Change in volume per atom, distance to the site's neighbours and density of states near the Fermi level for a set of point defects in crystals that contain molybdenum

We calculated the change in volume per atom, distance to the site's neighbours and density of states near the Fermi level of 7 point defects in crystals that contain molybdenum. The method was PBEsol, and the program was VASP.

```
crystal      crystal structure                      defect  change in volume (%)  mean distance to neighbours (Å)  DOS within 0.4 eV of the Fermi level (states/eV per atom)
Al4RuMo                   Cmmm  Ga-doped, cell of 36 atoms                −0.008                           2.8462                                                       0.84
TiTa3Mo4                  Cmm2                    6.25% Hf                 0.949                           2.9667                                                       0.92
WMoN                    I4_1md                       25% B                 1.631                           2.1296                                                       0.48
Ti3Mo3Si2C4               P3m1                    16.7% Hf                 1.806                           2.1926                                                       0.45
Mo5Si3                  I4/mcm                    16.7% In                 4.335                           2.6757                                                       0.59
MoSi                     P2_13                    12.5% Bi                 5.320                           2.9041                                                       0.62
MoN                     P6_3mc                    12.5% Se                 8.745                           2.3946                                                       0.43
```

TiTa3Mo4 with 6.25% Hf has the largest distance to the site's neighbours in the table, 2.9667 Å. WMoN with 25% B has the smallest, 2.1296 Å. Crystals with a higher density of states near the Fermi level mostly have a larger distance to the site's neighbours as well. There are exceptions. Compare WMoN with 25% B and MoN with 12.5% Se: density of states near the Fermi level 0.48 states/eV per atom and 0.43 states/eV per atom, distance to the site's neighbours 2.1296 Å and 2.3946 Å. Here the crystal with the higher density of states near the Fermi level has the smaller distance to the site's neighbours, against the trend.